Crystals that contain iron and their maximum atomic spin moment, shear modulus and transverse speed of sound

The maximum atomic spin moment, shear modulus and transverse speed of sound shown here for 6 crystals that contain iron were obtained by calculation, with LDA as the method and GPAW 26.7.0 as the program.

| crystal | max. spin moment of an atom (μB) | shear modulus (GPa) | transverse speed of sound (km/s) |
|---|---|---|---|
| Cs2NaFeF6 (Fm-3m) | 4.075 | 26 | 2.3 |
| FeRh (CsCl type) | 2.933 | 78 | 2.7 |
| Fe2CoGe (F-43m) | 2.488 | 84 | 3.0 |
| AlFe2Sn (Heusler) | 0.035 | 103 | 3.5 |
| FeNi3 (Cu3Au type) | 2.701 | 117 | 3.5 |
| AlFe (CsCl type) | 0.623 | 118 | 4.4 |

- No crystal in the table exceeds AlFe in transverse speed of sound, which reaches 4.4 km/s there, and none falls below Cs2NaFeF6, at 2.3 km/s.
- There is a tendency here: where the shear modulus is higher, the transverse speed of sound is mostly higher as well.
- With shear moduli of 117 GPa and 118 GPa, FeNi3 and AlFe are nearly level, whereas their transverse speeds of sound of 3.5 km/s and 4.4 km/s are not.